The table lists the change in volume per atom, maximum atomic spin moment, distance to the site's neighbours and gap between filled and empty levels of 8 point defects in crystals that contain oxygen, calculated with LDA in VASP.

| crystal | crystal structure | defect | change in volume (%) | max. spin moment of an atom (μB) | mean distance to neighbours (Å) | gap between filled and empty levels (eV) |
|---|---|---|---|---|---|---|
| AlGa2InO6 | R3 | Ti-doped, cell of 40 atoms | -0.8 | 0.749 | 2.05 | 0.000 |
| MgZnO2 | P3m1 | Cu-doped, cell of 36 atoms | -0.2 | 0.579 | 1.95 | 0.000 |
| SbPO5 | C2/c | N-doped, cell of 28 atoms | 0.7 | 0.509 | 1.62 | 0.406 |
| Li2Si2O5 | Ccc2 | N-doped, cell of 36 atoms | 0.6 | 0.468 | 1.68 | 0.456 |
| ZrHfO4 | P-4m2 | 3.12% N | 0.4 | 0.409 | 2.42 | 0.179 |
| MgZn3O4 | Amm2 | N-doped, cell of 32 atoms | 0.1 | 0.310 | 1.94 | 0.000 |
| GeO2 | P3_221 | 11.1% Al | 0.6 | 0.187 | 1.75 | 0.030 |
| ScIn3O6 | R3 | Cd-doped, cell of 40 atoms | 0.4 | 0.101 | 2.25 | 0.000 |

The change in volume per atom and the gap between filled and empty levels mostly rise together: crystals with a larger change in volume per atom usually show a larger gap between filled and empty levels. N-doped SbPO5 and N-doped Li2Si2O5 depart from this pattern. The change in volume per atom is larger for N-doped SbPO5 (0.7 %) than for N-doped Li2Si2O5 (0.6 %), yet the gap between filled and empty levels of N-doped SbPO5, at 0.406 eV, is smaller than the 0.456 eV found for N-doped Li2Si2O5.